**Crystals of three elements: calculated band gap and effective electron mass**

For 6 crystals of three elements we collect here the band gap and effective electron mass, obtained from calculations with LDA in FLEUR MaX-R8.1. The crystal structures had been relaxed beforehand with PBEsol.

| crystal | structure | band gap (eV) | electron mass (mₑ) |
|---|---|---|---|
| In3BP4 | P-43m | 0.45 | 0.280 |
| ZrCoP | half-Heusler | 1.30 | 2.535 |
| AlInAs2 | P-4m2 | 0.50 | 0.043 |
| ScAgO2 | P6_3/mmc | 2.19 | 0.591 |
| Si2SnC3 | P3m1 | 0.73 | 0.315 |
| VCoSi | half-Heusler | 0.50 | 0.317 |

Crystals with a larger effective electron mass mostly show a larger band gap too, even if a few do not follow this pattern. Compare In3BP4 with AlInAs2. Although In3BP4 has the larger effective electron mass (0.280 mₑ versus 0.043 mₑ), its band gap of 0.45 eV is smaller than that of AlInAs2, which is 0.50 eV. Of the crystals in the table, ScAgO2 has the largest band gap, at 2.19 eV, and In3BP4 the smallest, at 0.45 eV.